## Debye temperature and volume per atom across crystals of two elements

Let me start with what is in the table: 10 crystals of two elements and their Debye temperature and volume per atom, each value from a CP2K calculation with PBE+D4.

```
crystal,elastic Debye temperature (K),volume per atom (Å³)
SiC (wurtzite),1166.73,10.26
AlSb (zinc blende),286.94,29.22
InP (rock salt),321.86,20.61
Li2Se (antifluorite),392.30,17.46
InBi (Pmmn),154.18,29.68
InN (zinc blende),365.33,15.93
InN (rock salt),494.31,12.88
CdSe (zinc blende),173.99,28.88
CdS (zinc blende),210.73,25.58
CdTe (zinc blende),152.03,35.14
```

Of all the crystals here, SiC gives the highest Debye temperature, 1166.73 K, and CdTe the lowest Debye temperature, 152.03 K. Most of the time, the crystal with the higher Debye temperature is the one with the smaller volume per atom.

Take AlSb and CdSe, though. The Debye temperature of AlSb is higher, 286.94 K to 173.99 K, but its volume per atom, at 29.22 Å³, is larger than the 28.88 Å³ of CdSe. The 3 crystals that contain cadmium have a mean Debye temperature of 178.92 K, and the rest a mean of 454.52 K. Swap one element for the next one down its group, keep the rest, and the Debye temperature decreases at every step: CdS 210.73 K, CdSe 173.99 K, CdTe 152.03 K.